**Table of mean nearest-neighbour distance, formation energy and density: crystals of space group I4/mmm**

The following table gives mean nearest-neighbour distance, formation energy and density for 9 crystals of space group I4/mmm. These are calculated values, obtained with MACE at the MACE-MPA-0 level.

```
crystal   mean nearest-neighbour distance (Å)  formation energy (eV/atom)  density (g/cm³)
Na5Ag3O4                               2.2170                     -0.9278             4.12
Al2Co                                  2.4972                     -0.4153             4.96
La2SbO2                                2.6206                     -2.8402             6.26
La2TeO2                                2.6198                     -3.1509             6.53
La2Bi                                  3.3687                     -0.7619             7.83
HoFe2Sn2                               2.7027                     -0.1098             8.66
InCu2                                  2.6397                      0.0442             8.74
Co3Ni                                  2.4908                      0.0062             8.93
Co2Cu2Ru                               2.4954                      0.2179             9.54
```

A higher formation energy tends to go with a higher density, although not in every case. Na5Ag3O4 and La2TeO2 are an exception: the formation energy of Na5Ag3O4 is higher (-0.9278 eV/atom against -3.1509 eV/atom), but its density of 4.12 g/cm³ is lower than that of La2TeO2 (6.53 g/cm³). Of the crystals listed, Co2Cu2Ru has the highest formation energy (0.2179 eV/atom) and La2TeO2 the lowest (-3.1509 eV/atom). For the 3 entries that contain oxygen, the mean formation energy is -2.3063 eV/atom. The remaining entries have a mean of -0.1698 eV/atom.